# Volume per atom and band gap for crystals of space group Cm

For each of 10 crystals of space group Cm, the volume per atom and band gap were calculated using LDA as implemented in CP2K, and the results are collected in the following table.

| crystal | volume per atom (Å³) | band gap (eV) |
|---|---|---|
| Mg2ZnCdTe4 | 31.7 | 1.36 |
| Zn3CdHg2O6 | 13.7 | 0.00 |
| Si3Ge5 | 20.9 | 0.22 |
| Ga4SeS3 | 21.4 | 1.19 |
| Si4GeSn2C | 20.0 | 0.00 |
| Si5GeC4 | 11.9 | 0.00 |
| Cd4Pb4SeS7 | 27.3 | 1.17 |
| Zr3GeSn2 | 20.8 | 0.00 |
| Ga5InSb3N3 | 19.3 | 0.00 |
| Cu2GeS3 | 17.7 | 0.00 |

There is a broad tendency for the volume per atom to increase with the band gap: entries with a larger band gap mostly show a larger volume per atom. Ga4SeS3 and Cd4Pb4SeS7 provide a counterexample. The band gap of Ga4SeS3 is larger (1.19 eV against 1.17 eV), but the volume per atom of Ga4SeS3 is smaller (21.4 Å³ against 27.3 Å³).

As is usual for LDA, the calculated band gaps are expected to be smaller than those obtained from measurement. With LDA, volumes typically come out slightly smaller than in experiment, and densities therefore slightly larger.